### Calculated band gap and surface energy relative to the bulk and H2 of films with (10-10) faces

We calculated the band gap and surface energy relative to the bulk and H2 of 6 films with (10-10) faces with PBE, using GPAW 26.7.0, and collect the results in the table below.

```
crystal       crystal structure              film  band gap (eV)  surface energy against bulk and H2 (J/m²)
SiC(10-10)               P6_3mc   5.4 Å, H-capped          3.155                                       -0.1
C(10-10)               P6_3/mmc   8.7 Å, H-capped          2.175                                       -0.7
SiGe(10-10)                R-3m   6.9 Å, H-capped          1.435                                        0.3
Si3Sn(10-10)              P-3m1   3.5 Å, H-capped          1.136                                        0.1
Ge(10-10)                   R-3   9.4 Å, H-capped          0.325                                        0.4
GeSn(10-10)               P-3m1  11.3 Å, H-capped          0.000                                        0.2
```

Values of the surface energy relative to the bulk and H2 span the interval between -0.7 J/m², found for C(10-10), and 0.4 J/m², found for Ge(10-10). For the majority of entries, a crystal whose surface energy relative to the bulk and H2 is higher than that of another has a smaller band gap. Comparing SiC(10-10) and C(10-10) shows a deviation from this behaviour, since SiC(10-10) combines a higher surface energy relative to the bulk and H2 (-0.1 J/m² against -0.7 J/m²) with a band gap that is larger (3.155 eV against 2.175 eV). The mean surface energy relative to the bulk and H2 is 0.3 J/m² among the 3 crystals that contain germanium and -0.2 J/m² among the remaining ones.